Phosphorus-doped crystals: distance to the site's neighbours, change in volume per atom and density of states near the Fermi level

For 20 phosphorus-doped crystals, the distance to the site's neighbours, change in volume per atom and density of states near the Fermi level were calculated with PBEsol in Quantum ESPRESSO. The results are listed in the table below.

```
crystal	crystal structure	defect	mean distance to neighbours (Å)	change in volume (%)	DOS within 0.4 eV of the Fermi level (states/eV per atom)
ZnCuO2	P3m1	P-doped, cell of 36 atoms	2.2017	2.44	0.624
RhTe2	Pa-3	P-doped, cell of 24 atoms	2.4918	-2.23	0.586
IrRuO4	Cmmm	P-doped, −1.5% biaxial strain in the (100) plane, cell of 24 atoms	2.1222	3.94	0.508
Cu4Te3Se	P-6m2	P-doped, cell of 32 atoms	2.4642	-2.15	0.486
TiAl2Mo3C2	P3m1	P-doped, cell of 32 atoms	2.2580	2.77	0.479
YSe	I4/mmm	P-doped, −2.4% biaxial strain in the (001) plane, cell of 32 atoms	2.7003	-0.01	0.463
Co9S8	Fm-3m	P-doped, cell of 34 atoms	2.2113	-0.07	0.402
TaWN2	P-6m2	P-doped, cell of 36 atoms	2.3350	2.71	0.386
Rh2As	antifluorite	P-doped, cell of 24 atoms	2.3945	-1.19	0.386
TiTa2C3	P-3m1	P-doped, cell of 24 atoms	2.3600	3.70	0.335
Ta2C	CdI2 type	P-doped, cell of 27 atoms	2.3350	2.62	0.323
ZrN	rock salt	P-doped, cell of 32 atoms	2.4317	3.26	0.318
TiNbB4	P6/mmm	P-doped, cell of 24 atoms	1.9005	3.39	0.313
HfN	rock salt	P-doped, cell of 32 atoms	2.4030	3.34	0.290
TaC	I4/mmm	P-doped, −1.6% biaxial strain in the (001) plane, cell of 32 atoms	2.3667	1.27	0.289
Hf4CN3	R-3m	P-doped, cell of 32 atoms	2.4275	3.21	0.244
ZrC	rock salt	P-doped, cell of 32 atoms	2.4639	2.50	0.176
Si3C	P-4m2	P-doped, cell of 32 atoms	1.9285	-0.34	0.141
Si2GeC	P-4m2	P-doped, cell of 32 atoms	2.3508	3.98	0.129
YAs	rock salt	P-doped, cell of 32 atoms	2.8381	-0.47	0.120
```

No crystal in the table exceeds the density of states near the Fermi level of P-doped ZnCuO2, which is 0.624 states/eV per atom, and none falls below that of P-doped YAs, which is 0.120 states/eV per atom. In this set of crystals, density of states near the Fermi level and change in volume per atom appear to be unrelated. Similar densities of states near the Fermi level do not imply similar changes in volume per atom. P-doped Cu4Te3Se has a density of states near the Fermi level of 0.486 states/eV per atom and P-doped TiAl2Mo3C2 one of 0.479 states/eV per atom, yet their changes in volume per atom are -2.15 % and 2.77 %.